Below are the band gaps of 7 crystals with the cubic perovskite structure that contain fluorine. They were calculated, not measured. The method was r2SCAN+rVV10, and the program was the unnamed code. Mean atomic masses come from the formulas alone. No calculation was needed for them.

\begin{tabular}{lrr}
\hline
crystal & mean atomic mass (u) & band gap (eV) \\
\hline
KCdF3 & 41.7 & 3.8 \\
CsPbF3 & 79.4 & 3.0 \\
KZnF3 & 32.3 & 4.6 \\
RbMnF3 & 39.5 & 2.3 \\
KMgF3 & 24.1 & 8.3 \\
RbCdF3 & 51.0 & 3.9 \\
RbCaF3 & 36.5 & 7.4 \\
\hline
\end{tabular}

- Where the band gap is larger, the mean atomic mass is mostly lower.
- RbCdF3 does not fit this pattern when set beside RbMnF3. Its band gap is larger, 3.9 eV against 2.3 eV. Its mean atomic mass is higher, 51.0 u against 39.5 u.
- Sorted by band gap, the table starts with RbMnF3 at 2.3 eV. It ends with KMgF3 at 8.3 eV.